Listed below are the electron affinity, ionisation energy and surface energy of 11 films that contain silicon. The values were calculated with VASP at the PBE level.

\begin{tabular}{lrrrrr}
\hline
crystal & crystal structure & film & electron affinity (eV) & ionisation energy (eV) & surface energy (J/m²) \\
\hline
SnSiO4(001) & P-42\_1m & 11.9 Å & 5.2 & 5.268 & 2.307 \\
Si3GeO8(100) & Cmmm & 9.1 Å & 4.9 & 7.735 & 1.129 \\
CuSi2P3(11-20) & P3m1 & 3.7 Å & 4.5 & 5.357 & 0.406 \\
Si3SnC4(11-20) & P3m1 & 6.4 Å & 4.5 & 5.229 & 1.950 \\
VSi3C4(11-20) & P3m1 & 7.8 Å & 4.5 & 4.511 & 2.348 \\
SiGeO4(001) & P2\_1/c & 7.0 Å & 4.3 & 7.214 & 1.314 \\
Si5PbC6(10-10) & P31m & 14.4 Å & 4.3 & 5.874 & 2.292 \\
SiO2(100) & P4\_2/mnm & 10.6 Å & 4.0 & 8.584 & 0.981 \\
ZrSiO4(110) & I4\_1/amd & 4.7 Å & 3.9 & 7.767 & 1.106 \\
HfSiC2(10-10) & P6\_3mc & 5.8 Å & 3.8 & 4.720 & 1.494 \\
Si2N2O(110) & Cmc2\_1 & 18.9 Å & 3.0 & 6.696 & 1.810 \\
\hline
\end{tabular}

The surface energies range from 0.406 J/m² for CuSi2P3(11-20) to 2.348 J/m² for VSi3C4(11-20). As a general tendency, crystals whose ionisation energy is higher have a lower surface energy. This tendency is not followed by Si3GeO8(100) and CuSi2P3(11-20). Although the ionisation energy of Si3GeO8(100) is higher (7.735 eV against 5.357 eV), its surface energy of 1.129 J/m² is higher than the 0.406 J/m² of CuSi2P3(11-20). A close match in ionisation energy between SnSiO4(001) (5.268 eV) and CuSi2P3(11-20) (5.357 eV) is not reflected in the surface energy, which amounts to 2.307 J/m² and 0.406 J/m², respectively.